In the table, calculated values of the elastic constant C12, maximum zone-centre phonon frequency without LO shift and elastic constant C13 are given for 9 crystals that contain cobalt. The calculations were performed with UPET 0.3.1 at the PET-OMat-S level. The possibility of making all of these crystals is not shown by these calculations, and some of the crystals exist only on paper.

```
crystal     structure  C12 (GPa)  max. phonon at Γ, no LO shift (cm⁻¹)  C13 (GPa)
Al2CoCu        I4/mmm         55                                341.24     122.09
Al3Co2          P-3m1         94                                375.18      74.95
CoRuSi2        P4/mmm        171                                454.44     147.35
Co3Ag           P-6m2        134                                278.54      87.05
Fe2CoNi2         I4mm        222                                244.74     139.64
Mn2Fe5Co3      P4/mmm        154                                280.72     150.38
AlFeCo3Pd3      P-4m2        132                                304.79     128.49
CoNiCuMo        I-4m2        201                                258.69     174.57
CoPdSi2Ge2       R-3m        106                                316.56      86.20
```

The highest elastic constant C12 in the table is found for Fe2CoNi2 (222 GPa), and the lowest for Al2CoCu (55 GPa). Crystals with a higher elastic constant C13 tend to have a higher elastic constant C12 as well. Not every pair fits. For Al2CoCu the elastic constant C13 is 122.09 GPa and the elastic constant C12 is 55 GPa. For CoPdSi2Ge2 they are 86.20 GPa and 106 GPa. The elastic constant C12 of Al2CoCu is lower, although its elastic constant C13 is higher. The 3 crystals that contain aluminium have a mean elastic constant C12 of 94 GPa, while the mean for the others is 165 GPa.